## Table of change in volume per atom, substitution energy and distance to the site's neighbours for hafnium-doped crystals

Consider 8 hafnium-doped crystals. For each of them, change in volume per atom, substitution energy and distance to the site's neighbours were calculated with SevenNet-0+D3(BJ), using SevenNet, and the results are collected in the table.

\begin{tabular}{lrrrrr}
\hline
crystal & crystal structure & defect & change in volume (\%) & substitution energy (eV) & mean distance to neighbours (Å) \\
\hline
BaTiO3 & R3m & Hf-doped, cell of 35 atoms & 1.3 & -1.3 & 2.04 \\
K2TaNbO6 & R3m & Hf-doped, cell of 40 atoms & 1.1 & -1.5 & 2.08 \\
Sc2TaNbO8 & P2 & Hf-doped, cell of 24 atoms & 0.4 & 0.3 & 2.09 \\
YScTa2O8 & P2 & Hf-doped, cell of 48 atoms & -0.1 & 0.1 & 2.11 \\
Y2AlGaO6 & R3 & Hf-doped, cell of 40 atoms & -1.0 & 0.1 & 2.12 \\
TaNb2N3 & Cm & Hf-doped, cell of 36 atoms & 0.5 & -1.1 & 2.23 \\
SnS2 & CdI2 type & Hf-doped, cell of 27 atoms & -1.2 & -3.5 & 2.55 \\
InAs & zinc blende & Hf-doped, cell of 54 atoms & -0.2 & -0.2 & 2.56 \\
\hline
\end{tabular}

The substitution energy ranges from -3.5 eV for Hf-doped SnS2 up to 0.3 eV for Hf-doped Sc2TaNbO8. If the crystals are sorted by change in volume per atom, the substitution energy column does not follow in any clear way. The 5 crystals that contain oxygen have a mean substitution energy of -0.5 eV. The others average -1.6 eV. The defects are neutral, and their energies are for atoms exchanged with the pure elements.